### Crystals that contain germanium and their band gaps

For 19 crystals that contain germanium, the band gaps were calculated with mBJ, using VASP, and the results are collected in the following table. All structures were first relaxed with HSE06, and the calculations were then performed on them. The column with the mean atomic mass requires no calculation, since it is determined by the formula alone.

```
crystal                structure  mean atomic mass (u)  band gap (eV)
MgCu2GeSe4                   I-4                    67            0.9
ZnCu2GeSe4                   I-4                    73            0.8
Ge2Bi2O7                   Fd-3m                    61            3.6
CdCu2GeSe4                   I-4                    79            0.6
ZnBeGeSnP4                  Ama2                    49            0.6
GeSe2                      I-42d                    77            2.5
GeSe2                   P4_12_12                    77            1.8
ZnBeGeSnP4                   I-4                    49            1.6
GeS2                       I-42d                    46            3.7
ZrMnIrGe                   F-43m                   103            1.0
TiGeO3          cubic perovskite                    34            2.6
Mg2GeSnO6                   C2/m                    34            4.4
Cd2Ge2AsP3                    C2                    67            1.4
CaGe2O5                     C2/c                    33            4.8
GeSnO3          cubic perovskite                    48            2.8
GeSiO3          cubic perovskite                    30            3.3
GeCO4                        I-4                    25            7.5
Zr3Mn3Ir3SiGe2              Imm2                    99            1.0
Mg3BeGe4P8                    C2                    39            1.8
```

Separating the 7 crystals that contain oxygen from the others gives mean band gaps of 4.1 eV and 1.5 eV, respectively. On the whole, the crystals with the larger band gap are those with the lower mean atomic mass.

Compare GeSe2 (I-42d) with ZnBeGeSnP4 (Ama2). The band gap is larger for GeSe2 (I-42d) (2.5 eV, against 0.6 eV), while the mean atomic mass of GeSe2 (I-42d) is higher (77 u, against 49 u). Another case that does not follow the tendency concerns Ge2Bi2O7 and Mg3BeGe4P8. Ge2Bi2O7 has the larger band gap of the two (3.6 eV compared with 1.8 eV), whereas its mean atomic mass is higher, at 61 u compared with 39 u for Mg3BeGe4P8.